For 9 films that contain scandium, the density of states near the Fermi level, band gap, work function and mean nearest-neighbour distance given here were computed at the PBEsol level using VASP 6.6.1.

```
crystal	crystal structure	film	DOS within 0.2 eV of the Fermi level (states/eV per atom)	band gap (eV)	work function (eV)	mean nearest-neighbour distance (Å)
Sc5Al6In9(111)	–	13 Å, Al at the surface	0.516	0.00	4.2	3.05
ScBi(001)	rock salt	15.0 Å	0.196	0.00	4.2	2.93
MgSc6Al3Ag2(110)	–	7 Å, Ag at the surface	0.874	0.00	3.8	2.88
Mg2ScAg3(110)	–	7 Å, Mg at the surface	0.662	0.00	3.8	2.82
ScSn2S3(001)	–	8 Å, Sn at the surface	0.435	0.00	3.6	2.64
ScHf3Si4(100)	–	14 Å, Sc at the surface	0.437	0.00	2.3	2.55
ScS(110)	–	11 Å, Sc at the surface	0.467	0.00	3.0	2.52
Y4Sc2C3(10-11)	–	9 Å, Sc at the surface	0.992	0.00	2.8	2.31
YSc2N3(10-10)	P-3m1	5.6 Å	0.447	0.00	3.8	2.02
```

A larger mean nearest-neighbour distance usually goes with a larger work function in this table. A case that does not fit is the comparison of ScHf3Si4(100) (mean nearest-neighbour distance 2.55 Å, work function 2.3 eV) with YSc2N3(10-10) (mean nearest-neighbour distance 2.02 Å, work function 3.8 eV), where the larger mean nearest-neighbour distance is accompanied by a smaller work function. Among the crystals listed, Sc5Al6In9(111) has the largest mean nearest-neighbour distance, at 3.05 Å, while YSc2N3(10-10) has the smallest, at 2.02 Å.